# Work function and density of states near the Fermi level of films that contain titanium

The following 14 films that contain titanium are listed with their work function and density of states near the Fermi level, as calculated in SIESTA 5.4.2 with BLYP. All crystal structures come from a prior relaxation with PBEsol.

| crystal | crystal structure | film | work function (eV) | DOS within 0.2 eV of the Fermi level (states/eV per atom) |
|---|---|---|---|---|
| HfTi2(100) | C2/m | 9.7 Å | 3.259 | 1.44 |
| TiGe2(100) | Fddd | 5.0 Å | 3.447 | 0.76 |
| TiPdSi2(010) | P2_1/m | 3.5 Å | 4.011 | 0.75 |
| ZrTi4N5(100) | C2/m | 4.4 Å | 3.457 | 0.51 |
| ZrTiN2(110) | P4/mmm | 8.8 Å | 1.836 | 0.46 |
| Ti2O3(10-11) | R-3c | 8.3 Å | 3.022 | 0.42 |
| TiSi2(001) | Fddd | 10.6 Å | 3.135 | 0.59 |
| HfTi2CN2(010) | Imm2 | 4.3 Å | 2.245 | 0.45 |
| Ti2Co(001) | I4/mmm | 9.5 Å | 2.966 | 1.41 |
| TiCu2Au(110) | P4/mmm | 6.7 Å | 3.832 | 0.83 |
| HfTi2N3(10-10) | P-3m1 | 5.3 Å | 3.394 | 0.52 |
| TiNbO4(100) | I-4m2 | 3.9 Å | 3.597 | 0.39 |
| ZrTiSi2(010) | P2_1/m | 5.5 Å | 3.271 | 0.54 |
| HfTiSi4(010) | Amm2 | 5.4 Å | 3.864 | 0.76 |

For these crystals, work function and density of states near the Fermi level are not related in any evident way. The highest density of states near the Fermi level belongs to HfTi2(100), at 1.44 states/eV per atom. The lowest belongs to TiNbO4(100), at 0.39 states/eV per atom. Of the crystals listed, 4 contain nitrogen. Their mean density of states near the Fermi level is 0.48 states/eV per atom, against 0.79 states/eV per atom for the others.